# The change in volume per atom, substitution energy and maximum gap near the Fermi level of point defects in crystals that contain phosphorus

Using GPAW 26.7.0 at the PBEsol level, we have calculated the change in volume per atom, substitution energy and maximum gap near the Fermi level of 11 point defects in crystals that contain phosphorus, and the table below sets them side by side.

| crystal | crystal structure | defect | change in volume (%) | substitution energy (eV) | max. gap near the Fermi level (eV) |
|---|---|---|---|---|---|
| Al4AsP3 | R3m | S-doped, cell of 32 atoms | -1.234 | -0.2 | 1.304 |
| Zn2SiGeP4 | I-4 | B-doped, cell of 32 atoms | -2.783 | 1.2 | 0.977 |
| Al3InP4 | P-4m2 | Sn-doped, cell of 32 atoms | 0.117 | 1.2 | 1.399 |
| AlP | wurtzite | Mg-doped, cell of 36 atoms | 0.868 | 1.2 | 1.825 |
| CdGeP2 | I-42d | Te-doped, cell of 32 atoms | 2.790 | 1.0 | 0.629 |
| K4HgP2 | R-3m | Rb-doped, cell of 28 atoms | 0.833 | 0.1 | 0.985 |
| AlGa4P5 | R3m | Si-doped, cell of 30 atoms | 0.738 | 2.3 | 1.265 |
| KMgP | P4/nmm | Ba-doped, cell of 24 atoms | 0.378 | 0.3 | 1.660 |
| Al2InAsP2 | P3m1 | Si-doped, cell of 24 atoms | 0.712 | 2.0 | 0.741 |
| Al4SbAs2P | Pm | Ge-doped, cell of 32 atoms | -1.395 | 0.7 | 0.589 |
| Al2SbP | P-4m2 | Si-doped, cell of 32 atoms | -0.725 | 1.4 | 0.438 |

Setting the change in volume per atom beside the maximum gap near the Fermi level, we see no recognizable trend in the values of this table. Of the crystals in the table, Te-doped CdGeP2 has the largest change in volume per atom, 2.790 %, and B-doped Zn2SiGeP4 the smallest, -2.783 %. Here the defects are neutral, and any atoms added or removed are exchanged with the pure elements when computing their energies.